Calculated bulk modulus, shear modulus and formation energy of crystals that contain silicon

The following values of bulk modulus, shear modulus and formation energy were obtained from PET-OMAD-S calculations in UPET 0.3.1 for 7 crystals that contain silicon. The mean atomic masses are obtained from the formulas, not from the calculations.

```
crystal              bulk modulus (GPa)  shear modulus (GPa)  formation energy (eV/atom)  mean atomic mass (u)
MgSiGe (R3m)                       60.5                   34                       −0.04                  41.7
Si7GeC8 (P3m1)                    208.8                  171                       −0.18                  22.8
ZrSi (NiAs type)                  110.2                   42                       −0.54                  59.7
Ti4PdPt3Si3Sn (R3m)               158.4                   64                       −0.86                  90.5
HfNb3Si4 (Pmm2)                   156.1                   64                       −0.46                  71.2
HfSi4GeN8 (Pm)                    197.5                   51                       −1.03                  34.0
HfTi3Si2Ge2 (Pmm2)                126.1                   41                       −0.54                  65.4
```

Of all crystals listed, Si7GeC8 has the highest bulk modulus (208.8 GPa), while MgSiGe has the lowest (60.5 GPa). As a general tendency, the bulk modulus is higher where the shear modulus is higher. An exception is found in HfNb3Si4 and HfSi4GeN8: although the shear modulus of HfNb3Si4 is higher (64 GPa against 51 GPa), its bulk modulus is lower than that of HfSi4GeN8 (156.1 GPa against 197.5 GPa).